## Table of crystals that contain iridium with maximum atomic spin moment and degree of spin polarisation near the Fermi level

The following table holds calculated maximum atomic spin moment and degree of spin polarisation near the Fermi level for 7 crystals that contain iridium. VASP 6.6.1 was used with LAK for all of them. Before these calculations, all structures were relaxed with PBE.

| crystal | max. spin moment of an atom (μB) | degree of spin polarisation (%) |
|---|---|---|
| TiAlCoIr (P4mm) | 1.4 | 87 |
| CoIr (NiAs type) | 2.2 | 57 |
| Fe4NiPtIr2 (C2/m) | 3.2 | 47 |
| CaMn5Ir2 (Amm2) | 4.0 | 41 |
| Co3Ir2Ru (P3m1) | 2.1 | 20 |
| MgMn5Ir2 (Amm2) | 3.8 | 2 |
| Na4IrO4 (I4/m) | 0.8 | 0 |

The degree of spin polarisation near the Fermi level ranges from 0 % for Na4IrO4 to 87 % for TiAlCoIr. For these crystals, knowing the degree of spin polarisation near the Fermi level does not help to guess the maximum atomic spin moment. 3 crystals in the table contain cobalt. Their mean degree of spin polarisation near the Fermi level is 55 %. The mean for the others is 22 %.